Below are 14 crystals of space group I-42m. The lattice parameter a and density in the table come from PBEsol+U calculations run in VASP 6.6.1. Unlike the other columns, the mean atomic mass comes from the formula, not from the calculations.

| crystal | a (Å) | density (g/cm³) | mean atomic mass (u) |
|---|---|---|---|
| Be3CoO4 | 4.03 | 3.92 | 18.7 |
| Be3HgO4 | 4.25 | 6.73 | 36.5 |
| Mg2AlCuTe4 | 6.20 | 4.48 | 81.2 |
| Cu2ZnSnSe4 | 5.64 | 5.77 | 78.4 |
| ZnAl2Se4 | 5.41 | 4.43 | 62.2 |
| Cu2SnO4 | 5.30 | 6.10 | 44.3 |
| AlCd2AgO4 | 5.06 | 6.16 | 53.0 |
| Cu2SiO4 | 5.01 | 4.59 | 31.3 |
| Be3CdO4 | 4.22 | 4.83 | 25.4 |
| CaBe3O4 | 4.42 | 3.15 | 16.4 |
| Cu2GeO4 | 5.19 | 5.50 | 37.7 |
| CdCu2GeSe4 | 5.74 | 5.75 | 78.5 |
| MgBe3O4 | 4.04 | 3.00 | 14.4 |
| Mg2ZnHgTe4 | 6.36 | 5.33 | 103.1 |

There is a tendency for the mean atomic mass to be higher where the lattice parameter a is larger. Compare CaBe3O4 with Be3CdO4: at 4.42 Å against 4.22 Å, the lattice parameter a of CaBe3O4 is larger, while its mean atomic mass of 16.4 u is lower than the 25.4 u of Be3CdO4. The series Cu2SiO4 5.01 Å, Cu2GeO4 5.19 Å, Cu2SnO4 5.30 Å changes one element down a group, and the lattice parameter a increases at every step. Split the table into the 5 crystals that contain beryllium and the others: the mean lattice parameter a is 4.19 Å for the first group and 5.55 Å for the second.

Not all of these crystals are necessarily possible to make, and calculations like these cannot decide that. Some exist only on paper.